For 10 crystals that contain oxygen, the mean nearest-neighbour distance, minimum direct gap and density were calculated in VASP 6.6.1 at the LDA level and are listed in the table.

```
crystal    structure  mean nearest-neighbour distance (Å)  minimum direct gap (eV)  density (g/cm³)
MgAl2O4       spinel                                 1.91                      5.5             3.64
TiO2        P4_2/nmc                                 1.88                      2.4             4.73
Si3GeO8         P2/m                                 1.78                      4.0             4.85
SrAs2O6        P-31m                                 1.91                      4.0             5.03
In2Si2O7        C2/m                                 1.71                      3.0             5.11
KScSn2O6        Amm2                                 2.08                      2.4             5.36
LiNbO2      P6_3/mmc                                 2.09                      1.7             5.99
Ba3NaBiO6       R-3c                                 2.28                      2.2             6.69
LaAl2BiO6        R32                                 1.99                      2.9             7.86
SnPbBi2O6         R3                                 2.17                      2.2             9.25
```

Of all entries, MgAl2O4 reaches the largest minimum direct gap with 5.5 eV, while LiNbO2 stays at 1.7 eV, the smallest value listed. There is a general tendency for the minimum direct gap to be smaller in crystals where the mean nearest-neighbour distance is larger. MgAl2O4 goes against this tendency. Its mean nearest-neighbour distance is larger than that of In2Si2O7 (1.91 Å against 1.71 Å), yet its minimum direct gap is larger (5.5 eV against 3.0 eV).